### Band gap and effective electron mass of crystals that contain sulfur

I calculated the band gap and effective electron mass of 14 crystals that contain sulfur with PBEsol, using GPAW 26.7.0 with local orbitals, and collected the results in the table below. I took the crystal structures as relaxed with r2SCAN and did not relax them again. Unlike the other columns, the mean atomic mass needs no calculation beyond the formula.

| crystal | band gap (eV) | mean atomic mass (u) | electron mass (mₑ) |
|---|---|---|---|
| Hf2Pt2SeS7 (Cm) | 0.49 | 87.5 | 0.42 |
| GaAsS4 (I-4) | 1.70 | 45.5 | 0.83 |
| RbCuS2 (Cmcm) | 0.75 | 53.3 | 0.64 |
| CdS (P6_3mc) | 0.98 | 72.2 | 0.11 |
| SiSn3Se7S (P1) | 1.60 | 80.8 | 0.31 |
| MgS (P6_3mc) | 3.22 | 28.2 | 0.25 |
| CsCuS2 (Cmcm) | 0.85 | 65.1 | 0.87 |
| CaAgAuSiS4 (C2) | 0.74 | 62.7 | 0.31 |
| InAsS4 (I-4) | 1.84 | 53.0 | 0.92 |
| NaInS2 (I-42d) | 1.95 | 50.5 | 0.30 |
| TiGeSn2Se4S4 (C2) | 0.95 | 66.8 | 0.81 |
| Zn4SeS3 (Pmm2) | 1.68 | 54.6 | 0.14 |
| CsRbCu2S4 (C2/m) | 0.80 | 59.2 | 0.78 |
| ZnHgS2 (Cm) | 0.41 | 82.5 | 0.06 |

In this table MgS reaches the largest band gap, 3.22 eV, while ZnHgS2 has the smallest band gap, 0.41 eV. On the whole, a higher mean atomic mass goes with a smaller band gap in this table.

This does not hold for SiSn3Se7S and RbCuS2: SiSn3Se7S has the higher mean atomic mass of the two, 80.8 u against 53.3 u, and still the larger band gap, 1.60 eV against 0.75 eV. CdS and CaAgAuSiS4 also go against the tendency. CdS has the higher mean atomic mass (72.2 u against 62.7 u), yet its band gap of 0.98 eV is larger than that of CaAgAuSiS4, which is 0.74 eV.